Point defects in crystals that contain antimony: gap between filled and empty levels and maximum atomic spin moment

The table below lists gap between filled and empty levels and maximum atomic spin moment for 8 point defects in crystals that contain antimony. All values were calculated at the r2SCAN+rVV10 level with VASP. The calculations were performed on structures previously relaxed with PBE+D3(BJ).

| crystal | crystal structure | defect | gap between filled and empty levels (eV) | max. spin moment of an atom (μB) |
|---|---|---|---|---|
| SbSBr | Pnma | Sb vacancy, cell of 23 atoms | 0.457 | 0.16 |
| Sb2SeSI2 | P2_1/m | Ti-doped, cell of 24 atoms | 0.445 | 0.83 |
| SbSI | Pnma | Se-doped, cell of 24 atoms | 0.000 | 0.37 |
| SbSeI | Pnma | Se-on-I antisite, cell of 24 atoms | 0.078 | 0.31 |
| Sb2S3 | C2/m | Br-doped, cell of 30 atoms | 0.116 | 0.23 |
| Sb4S4I3Br | Pm | As-doped, cell of 24 atoms | 0.026 | 0.18 |
| Sb2Se3 | R-3m | Se vacancy (6-fold site), cell of 34 atoms | 0.000 | 0.00 |
| SbOF | Pnma | Sb vacancy, cell of 23 atoms | 0.904 | 0.29 |

No clear relation between the gap between filled and empty levels and the maximum atomic spin moment is apparent in this table.